Computed mean nearest-neighbour distance and density for crystals that contain tin

Here are 13 crystals that contain tin, each with its mean nearest-neighbour distance and density. The numbers come from calculations with PBEsol, run in VASP.

```
crystal     structure  mean nearest-neighbour distance (Å)  density (g/cm³)
SnPb2TeSe2       Immm                                3.030              7.8
Ag2HgSn         F-43m                                2.973             11.0
CoPdSn4        P4/mmm                                2.689              8.6
Ti4GaSn         P-3m1                                2.664              6.3
NiSn             R-3m                                2.638              8.9
HfSn3Se4S4       R-3m                                2.611              5.5
CdCu2SnTe4       Aem2                                2.601              6.1
MgAg2SnSe4      I-42m                                2.580              5.2
Ni3Cu3Sn2          Pm                                2.540              9.6
Fe13Sn3         Pm-3m                                2.466              9.0
Hf5Ge2SnC2        R3m                                2.361              9.9
CdSnO3           C2/m                                2.050              6.6
CdCo2SnO6          R3                                1.942              7.0
```

Of all the crystals here, Ag2HgSn has the highest density, at 11.0 g/cm³. MgAg2SnSe4 has the lowest, at 5.2 g/cm³. There is no clear link between the mean nearest-neighbour distance and the density in these crystals. Among the crystals, 3 contain selenium. Their mean density is 6.2 g/cm³, compared with 8.3 g/cm³ for the others.